Using VASP 6.6.1 with LDA, we calculated the ionisation energy, band gap and surface energy for 10 films that contain scandium. The table shows what came out.

```
crystal          crystal structure    film  ionisation energy (eV)  band gap (eV)  surface energy (J/m²)
LuScAlN3(010)                 Imm2   4.5 Å                     3.6           0.88                    1.1
Y2ScInN4(11-20)               R-3m   8.3 Å                     3.7           0.61                    2.4
Sc3AlInN5(110)                I4mm   6.6 Å                     4.1           1.07                    1.2
La2YScO6(010)                   Cm   5.6 Å                     4.2           2.59                    1.3
Sc2InN3(11-20)                P3m1   5.2 Å                     4.3           0.95                    1.8
ScAlN2(11-20)                  R3m   9.7 Å                     4.5           2.04                    1.7
LuScO3(11-20)                 P3m1   6.9 Å                     5.0           2.98                    1.8
Sc2TiSiO7(010)                  Cm   4.3 Å                     5.6           3.23                    1.6
ScInCdO4(11-20)                R3m   3.4 Å                     6.3           2.04                    1.0
ScInO3(0001)                   R-3  14.2 Å                     6.5           3.00                    1.4
```

Of the crystals in the table, Y2ScInN4(11-20) has the highest surface energy, at 2.4 J/m², and ScInCdO4(11-20) has the lowest surface energy, at 1.0 J/m². Sorting by surface energy leaves the band gap without a clear pattern.